**Crystals of space group Fd-3m that contain oxygen: volume per atom and minimum direct gap**

For 14 crystals of space group Fd-3m that contain oxygen, the volume per atom and minimum direct gap were calculated with PBE using CP2K, and the results are collected below.

```
crystal,volume per atom (Å³),minimum direct gap (eV)
La2Zr2O7,14.613,4.04
Lu2Zr2O7,13.027,2.46
Nb2Pb2O7,14.513,1.08
La2Ti2O7,13.166,2.77
Ta2Cd2O7,13.023,2.55
Lu2Pb2O7,13.846,0.98
V2Pb2O7,12.710,0.33
La2Hf2O7,14.279,4.61
Lu2Hf2O7,12.747,3.09
Nb2Cd2O7,13.237,2.32
CO2,10.767,3.96
Lu2Ti2O7,11.637,2.64
Y2Zr2O7,13.317,2.92
La2Si2O7,11.711,3.61
```

The volume per atom does not follow the minimum direct gap in any clear way here.